The table lists the longitudinal speed of sound, shear modulus, maximum zone-centre phonon frequency without LO shift and minimum optical phonon frequency of 11 crystals that contain tin, calculated at the PET-OMat-S level with UPET 0.3.1.

```
crystal    structure  longitudinal speed of sound (km/s)  shear modulus (GPa)  max. phonon at Γ, no LO shift (cm⁻¹)  min. optical phonon at Γ (cm⁻¹)
AuSnTeSe         R3m                                 2.9                 13.3                                133.48                               64
CdSn3S4        Pm-3m                                 4.3                 27.0                                135.92                              -45
CuAgAuSn        Pmmm                                 3.1                 15.3                                148.18                               40
CoCu2Sn         Pmmn                                 4.4                 36.0                                234.24                               67
CoNiSn          P3m1                                 4.5                 30.2                                249.79                               58
Ge12SnPb3         Pm                                 3.7                 26.7                                253.15                               25
SiSn6Pb5          P1                                 2.7                 13.5                                270.78                               15
CdSnP2          P3m1                                 4.2                 21.8                                308.94                               49
PtSnO2          R-3m                                 3.8                 20.4                                477.34                               86
MgSn3O4         Amm2                                 4.1                 25.4                                499.64                               55
Zr5SnN8        F-43m                                 7.0                 80.8                                736.71                               75
```

Among the crystals considered, Zr5SnN8 has the highest longitudinal speed of sound (7.0 km/s), while SiSn6Pb5 has the lowest (2.7 km/s). In general, the longitudinal speed of sound is higher where the shear modulus is higher, although the relation is not strict. One departure from the trend concerns Ge12SnPb3 and CdSnP2: the shear modulus of Ge12SnPb3 is higher (26.7 GPa versus 21.8 GPa), yet its longitudinal speed of sound (3.7 km/s) is lower than that of CdSnP2 (4.2 km/s). The table reports phonon frequencies, with negative values standing for imaginary ones. Such frequencies indicate an instability of the structure in the form considered.